The following table contains calculated basal-plane thermal expansion coefficient at 300 K, elastic constant C11 and band gap for 6 crystals of space group P3m1 that contain phosphorus. The calculations used PBEsol as implemented in VASP.

| crystal | basal-plane thermal expansion coefficient at 300 K (×10⁻⁶/K) | C11 (GPa) | band gap (eV) |
|---|---|---|---|
| Al2GaP3 | 3 | 160 | 1.43 |
| GaBPN | 4 | 353 | 0.44 |
| In3AsP2 | 4 | 110 | 0.15 |
| In2AsP | 4 | 102 | 0.00 |
| InBPN | 5 | 251 | 0.00 |
| In3P2N | 6 | 120 | 0.00 |

In general, the basal-plane thermal expansion coefficient at 300 K is smaller where the band gap is larger.